### Mean nearest-neighbour distance, elastic constant C13 and elastic constant C12 of crystals of space group I4/mmm

For each of 10 crystals of space group I4/mmm, the workflow calculated the mean nearest-neighbour distance, elastic constant C13 and elastic constant C12 with SevenNet-l3i5, using SevenNet. The results are collected in the following table.

| crystal | mean nearest-neighbour distance (Å) | C13 (GPa) | C12 (GPa) |
|---|---|---|---|
| ZrH2 | 2.092 | 122.63 | 128.60 |
| TiSn2N2O | 2.168 | 24.32 | 12.80 |
| Sc2TeO2 | 2.364 | 28.88 | 63.29 |
| CoNi3 | 2.481 | 193.52 | 196.51 |
| InNi3 | 2.613 | 138.79 | 119.39 |
| CeGa2Ir2 | 2.644 | 101.79 | 104.17 |
| Na4MnTe2Cl2 | 2.766 | 8.95 | 22.05 |
| NbGe2 | 2.804 | 64.90 | 108.10 |
| TaIn2Ni | 2.869 | 100.81 | 157.04 |
| Au8Sn | 2.971 | 110.63 | 115.96 |

The two properties tend to move together: where the elastic constant C13 is higher, the elastic constant C12 is usually higher too. The comparison between InNi3 and TaIn2Ni departs from this pattern, since InNi3 has the higher elastic constant C13, 138.79 GPa against 100.81 GPa, while its elastic constant C12 is lower, 119.39 GPa against 157.04 GPa. The highest elastic constant C12 in this set belongs to CoNi3 (196.51 GPa), and the lowest elastic constant C12 belongs to TiSn2N2O (12.80 GPa).